## Computed values of volume per atom and density for crystals of space group Pm-3m that contain tin

For 9 crystals of space group Pm-3m that contain tin, the volume per atom and density were calculated with r2SCAN, using VASP 6.6.1, and are given below. The column of mean atomic mass was derived from the formulas alone.

```
crystal   volume per atom (Å³)  mean atomic mass (u)  density (g/cm³)
Sn4Se3S                  26.34                    93             5.86
Ca3SnO                   22.52                    51             3.76
Sn3PbTe4                 33.01                   134             6.75
Ba3SnS4                  31.61                    82             4.33
LiAg2Sn                  18.15                    85             7.81
Sc3SnC                   18.60                    53             4.74
Sc3SnB                   20.15                    53             4.36
ZnSn3S4                  22.41                    69             5.09
ScGe4Sn3                 23.21                    86             6.18
```

- The mean atomic mass tended to follow the density. Crystals whose density was higher generally showed a higher mean atomic mass.
- One counterexample was LiAg2Sn, whose density of 7.81 g/cm³ was higher than that of Sn4Se3S, at 5.86 g/cm³. Its mean atomic mass, 85 u, was nevertheless lower than the 93 u found for Sn4Se3S.
- Compared with LiAg2Sn, Sn4Se3S had heavier atoms but a larger volume per atom (26.34 Å³ against 18.15 Å³), and this made it the less dense of the two.
- The calculated density was highest for LiAg2Sn (7.81 g/cm³) and lowest for Ca3SnO (3.76 g/cm³).